Calculated lattice parameter a and transverse speed of sound of crystals of space group Pm-3m that contain sulfur

The table below lists the lattice parameter a and transverse speed of sound of 12 crystals of space group Pm-3m that contain sulfur, calculated with PBEsol in the unnamed code.

| crystal | a (Å) | transverse speed of sound (km/s) |
|---|---|---|
| Sn3PbS4 | 5.782 | 2.3 |
| Cd4SO3 | 4.893 | 2.5 |
| Sr4TeS3 | 6.159 | 2.7 |
| CdPb3S4 | 5.790 | 2.1 |
| Cd4S3O | 5.250 | 2.5 |
| SnPb3S4 | 5.870 | 2.1 |
| La4Se3S | 5.969 | 2.4 |
| Ca3VS4 | 5.467 | 3.9 |
| La4SeS3 | 5.863 | 2.6 |
| Cd3PbS4 | 5.530 | 2.2 |
| Sr4Te3S | 6.474 | 2.3 |
| In4SeS3 | 5.652 | 1.6 |

Among these crystals, In4SeS3 has the lowest transverse speed of sound (1.6 km/s) and Ca3VS4 the highest (3.9 km/s). Sorting by lattice parameter a does not sort the crystals by transverse speed of sound in any clear way, so the two seem unrelated in this table.